The values of mean nearest-neighbour distance, basal-plane product of resistivity and mean free path and Drude plasma energy shown here for 15 crystals that contain indium were obtained from calculations with r2SCAN, run in the unnamed plane-wave code.

| crystal | structure | mean nearest-neighbour distance (Å) | basal-plane product of resistivity and mean free path (×10⁻¹⁶ Ω m²) | Drude plasma energy (eV) |
|---|---|---|---|---|
| In2Ni3Sb | P6/mmm | 2.6139 | 12.6 | 5.2 |
| In2Ni3Ag | P-6m2 | 2.5840 | 15.2 | 4.1 |
| In3Ag2 | P-3m1 | 2.8811 | 11.7 | 7.6 |
| In2CuAg | P3m1 | 2.7402 | 9.0 | 8.1 |
| In4NiAg | P4/mmm | 2.7083 | 10.4 | 7.0 |
| In2Ni3Au | P6/mmm | 2.5909 | 12.3 | 5.1 |
| In2AuPd2 | P3m1 | 2.6859 | 9.6 | 6.5 |
| InPd3 | I4/mmm | 2.7908 | 12.7 | 5.9 |
| In3Ni2 | P-3m1 | 2.6248 | 13.0 | 5.2 |
| In2Au2Sn | P-3m1 | 2.8207 | 9.0 | 8.1 |
| InNi3Sn2 | P6/mmm | 2.6118 | 26.4 | 4.5 |
| InMo3 | P4/mmm | 2.7464 | 14.2 | 3.7 |
| InAg5 | R32 | 2.9245 | 12.2 | 7.2 |
| In2CuIr | P4/mmm | 2.7991 | 12.0 | 4.8 |
| In2Rh | P4/mmm | 2.7435 | 9.2 | 6.1 |

For In2Ni3Au and InAg5, the basal-plane product of resistivity and mean free path is nearly equal (12.3 ×10⁻¹⁶ Ω m² against 12.2 ×10⁻¹⁶ Ω m²), whereas the Drude plasma energy differs markedly (5.1 eV against 7.2 eV). In most pairs of crystals, the one with the larger basal-plane product of resistivity and mean free path has the lower Drude plasma energy. A departure from this pattern is seen for InPd3 and In2CuIr. Their basal-plane products of resistivity and mean free path are 12.7 ×10⁻¹⁶ Ω m² and 12.0 ×10⁻¹⁶ Ω m², so InPd3 has the larger basal-plane product of resistivity and mean free path, but the Drude plasma energies are 5.9 eV and 4.8 eV, so the Drude plasma energy of InPd3 is higher. Separating the table into crystals that contain nickel and those that do not gives mean basal-plane products of resistivity and mean free path of 15.0 ×10⁻¹⁶ Ω m² for the 6 in the first group and 11.1 ×10⁻¹⁶ Ω m² for the rest.